### Table of band gaps for crystals that contain strontium

The table below lists the band gaps I have calculated so far for 14 crystals that contain strontium, using GLLB-SC in GPAW. For the structures I used geometries previously relaxed with PBEsol. Mean atomic masses follow from the formulas alone. They are not output of the calculations.

| crystal | mean atomic mass (u) | band gap (eV) |
|---|---|---|
| SrSbBr (Fdd2) | 96.4 | 0.8 |
| SrHfN2 (R-3m) | 73.5 | 1.7 |
| SrHfO3 (cubic perovskite) | 62.8 | 6.9 |
| Sr2TaInO6 (I4/m) | 56.7 | 6.8 |
| SrTe2C2N2 (C2/c) | 56.4 | 3.7 |
| Sr2TaGaO6 (I4/m) | 52.2 | 6.8 |
| Sr2HfTiO6 (I4/m) | 49.8 | 5.1 |
| Sr3CaZn2N4 (Amm2) | 49.0 | 2.3 |
| BaSrTiSnO6 (Pmmm) | 48.8 | 4.9 |
| BaSr2Ti3O9 (P4/mmm) | 40.0 | 3.9 |
| Cs2SrV4O12 (P4/mmm) | 39.4 | 4.3 |
| SrTiO3 (I4/mcm) | 36.7 | 4.0 |
| SrCa2Ti3O9 (Amm2) | 30.4 | 4.2 |
| SrMg3O4 (Pm-3m) | 28.1 | 5.1 |

- As far as these results go, there is no clear link between mean atomic mass and band gap.
- Among the crystals that contain oxygen, 10 in all, the band gap averages 5.2 eV, against 2.1 eV for the others.
- SrHfO3 comes out with the largest band gap in the table, 6.9 eV, while the smallest band gap, 0.8 eV, belongs to SrSbBr.
- Although Sr3CaZn2N4 (49.0 u) and BaSrTiSnO6 (48.8 u) are nearly equal in mean atomic mass, they differ clearly in band gap, with 2.3 eV and 4.9 eV respectively.